## Computed net spin moments per atom for crystals of space group C2/m that contain fluorine

Calculations with r2SCAN in VASP 6.6.1 have now been completed for 11 crystals of space group C2/m that contain fluorine, and the table presents the resulting net spin moments per atom. All calculations start from structures that had previously been relaxed with PBE+U. The mean atomic mass is given by the composition and is therefore independent of the calculations reported here.

```
crystal      mean atomic mass (u)  net moment per atom (μB)
LiHf2CoF11                   42.1                     0.200
Li5V2F13                     19.2                     0.100
Zr2FeAuF11                   42.9                     0.267
V2ZnAg2F14                   34.2                     0.001
NaVCu2F7                     30.4                     0.000
K2CoF5                       29.0                     0.000
RbMnCoF6                     34.8                     0.333
KZr2CoF11                    32.6                     0.200
NiSn3O2F10                   39.8                     0.125
MgV2Ag2F14                   32.0                     0.000
Cs2HfFe3F12                  46.7                     0.222
```

In general, the larger the net spin moment per atom, the higher the mean atomic mass, with some exceptions. This does not hold for Li5V2F13 and MgV2Ag2F14. The net spin moment per atom is 0.100 μB for Li5V2F13 and 0.000 μB for MgV2Ag2F14, while the mean atomic mass is 19.2 u and 32.0 u, so the mean atomic mass of Li5V2F13 is lower.

The tendency is not followed by RbMnCoF6 and LiHf2CoF11 either. For RbMnCoF6 the net spin moment per atom is 0.333 μB and for LiHf2CoF11 it is 0.200 μB, so that RbMnCoF6 has the larger net spin moment per atom. Its mean atomic mass, however, is lower: 34.8 u for RbMnCoF6 against 42.1 u for LiHf2CoF11. Averaged over the 4 crystals that contain vanadium, the net spin moment per atom is 0.025 μB. For the remaining crystals the mean is 0.192 μB.